**Table: net spin moments per atom of crystals that contain manganese**

The following table covers 14 crystals that contain manganese. It shows their calculated net spin moments per atom, obtained with PBE in Quantum ESPRESSO. The atomic positions and cell shapes had already been relaxed with PBEsol. The present calculations start from those structures. Unlike the other columns, the mean atomic mass was not computed. It is simply read off from the formula.

```
crystal      structure  net moment per atom (μB)  mean atomic mass (u)
MnFeNiPd          P4mm                     1.876                    69
Mn3NiO          P4/mmm                     1.520                    48
MnSb         NiAs type                     1.447                    88
Mn2Cu2SbAs        P4mm                     1.202                    72
MnAlNi2         P4/mmm                     1.057                    50
MnFe2PtB2         Cmm2                     0.896                    64
MnCoS2           P-3m1                     0.557                    44
MnSnPN            P3m1                     0.499                    55
MnAl2ReSn2       P-4m2                     0.450                    89
MnFe2NiB4           Pm                     0.412                    34
Mn3Pd       Cu3Au type                     0.380                    68
TiMnCo2O6           R3                     0.300                    32
TiMnNi2O6           R3                     0.100                    32
MnAuSb           I-4m2                     0.000                   125
```

The net spin moment per atom is largest for MnFeNiPd (1.876 μB) and smallest for MnAuSb (0.000 μB). The mean atomic mass and the net spin moment per atom show no clear relation in this table.